Below are the calculated effective hole mass and band gap of 11 crystals of space group P-3m1. All values come from GLLB-SC calculations in GPAW. The geometries were taken from an earlier relaxation with PBEsol.

| crystal | hole mass (mₑ) | band gap (eV) |
|---|---|---|
| Ca2PbF6 | 2.45 | 7.681 |
| ScTlMo2O8 | 1.61 | 5.328 |
| RbAu3Se2 | 0.48 | 2.562 |
| BaMg2As2 | 0.33 | 2.287 |
| Mg3AsP | 0.32 | 2.371 |
| Pb2SeS | 0.32 | 2.174 |
| BaMg2Sb2 | 0.28 | 1.798 |
| SrZn2P2 | 0.25 | 1.509 |
| BaZn2P2 | 0.24 | 1.187 |
| BaMg2Bi2 | 0.17 | 1.545 |
| CaMg2Bi2 | 0.17 | 1.435 |

The band gap and the effective hole mass tend to rise together: a larger band gap usually comes with a larger effective hole mass. The tendency fails for BaMg2Bi2 and BaZn2P2. Although BaMg2Bi2 has the larger band gap, 1.545 eV against 1.187 eV, its effective hole mass of 0.17 mₑ is smaller than the 0.24 mₑ of BaZn2P2. The 5 crystals that contain magnesium have a mean effective hole mass of 0.25 mₑ. For the others, the mean is 0.89 mₑ. Along BaMg2As2 0.33 mₑ, BaMg2Sb2 0.28 mₑ, BaMg2Bi2 0.17 mₑ, where a single element moves down its group, the effective hole mass drops at each step.